Calculated values of density of states near the Fermi level and work function for films that contain titanium

The table below gives the density of states near the Fermi level and work function for 9 films that contain titanium. All values were obtained from AM05 calculations carried out in Quantum ESPRESSO 7.5. The geometries underlying these results were relaxed with PBEsol in a preceding step.

```
crystal          crystal structure                     film  DOS within 0.2 eV of the Fermi level (states/eV per atom)  work function (eV)
Zr2Ti11(0001)                    –  12 Å, Zr at the surface                                                       0.87                 2.8
Ti11Nb2(0001)                    –  12 Å, Nb at the surface                                                       1.01                 3.3
Ti11Ta2(0001)                    –  12 Å, Ta at the surface                                                       1.06                 3.4
TiO(10-11)                       –    7 Å, O at the surface                                                       0.53                 3.5
TiS(11-20)                       –   11 Å, S at the surface                                                       0.81                 3.5
Ti7Te2S5(11-20)                  –  11 Å, Te at the surface                                                       0.76                 3.6
HfTiSi2(100)                Pmn2_1                    7.4 Å                                                       0.59                 3.7
TiMoN2(10-10)                P-3m1                    9.8 Å                                                       0.45                 4.2
Ti9Se2O7(10-11)                  –   7 Å, Se at the surface                                                       0.70                 4.4
```

Of all entries, the density of states near the Fermi level is highest for Ti11Ta2(0001), at 1.06 states/eV per atom, and lowest for TiMoN2(10-10), at 0.45 states/eV per atom. A higher density of states near the Fermi level is, for most of the crystals, accompanied by a smaller work function. This trend is not without exceptions. Ti11Ta2(0001) has a higher density of states near the Fermi level than Zr2Ti11(0001) (1.06 states/eV per atom against 0.87 states/eV per atom), yet its work function is larger (3.4 eV against 2.8 eV). A further exception concerns Ti9Se2O7(10-11) and TiO(10-11): Ti9Se2O7(10-11) has the higher density of states near the Fermi level (0.70 states/eV per atom against 0.53 states/eV per atom), yet its work function of 4.4 eV is larger than the 3.5 eV found for TiO(10-11).